In the table, calculated values of the minimum direct gap, ionisation energy and electron affinity are given for 7 films that contain gallium. The calculations were performed with GPAW at the HSE06@PBE level. The crystal structures had been relaxed beforehand with PBE.

<table>
<tr><th>crystal</th><th>crystal structure</th><th>film</th><th>minimum direct gap (eV)</th><th>ionisation energy (eV)</th><th>electron affinity (eV)</th></tr>
<tr><td>AlGaO3(100)</td><td>C2/m</td><td>15.7 Å</td><td>4.23</td><td>8.1</td><td>3.92</td></tr>
<tr><td>Al5GaN6(10-10)</td><td>P31m</td><td>9.4 Å</td><td>4.03</td><td>6.8</td><td>2.73</td></tr>
<tr><td>GaN(10-10)</td><td>wurtzite</td><td>5.6 Å</td><td>3.06</td><td>6.6</td><td>3.65</td></tr>
<tr><td>AlGaInAs3(010)</td><td>Imm2</td><td>6.2 Å</td><td>1.45</td><td>5.4</td><td>4.49</td></tr>
<tr><td>Ga4As3P(010)</td><td>Cm</td><td>6.0 Å</td><td>1.30</td><td>5.5</td><td>4.53</td></tr>
<tr><td>GaSb(110)</td><td>–</td><td>11 Å, Sb at the surface</td><td>1.15</td><td>4.8</td><td>3.83</td></tr>
<tr><td>GaAlAs2(11-20)</td><td>R3m</td><td>6.1 Å</td><td>1.11</td><td>5.6</td><td>4.63</td></tr>
</table>

The minimum direct gap and the ionisation energy are found to rise together in most cases. AlGaInAs3(010) goes against this: its minimum direct gap is larger than that of GaAlAs2(11-20) (1.45 eV against 1.11 eV), yet its ionisation energy is lower (5.4 eV against 5.6 eV). A mean minimum direct gap of 1.29 eV is obtained for the 3 crystals that contain arsenic, compared with 3.12 eV for the rest.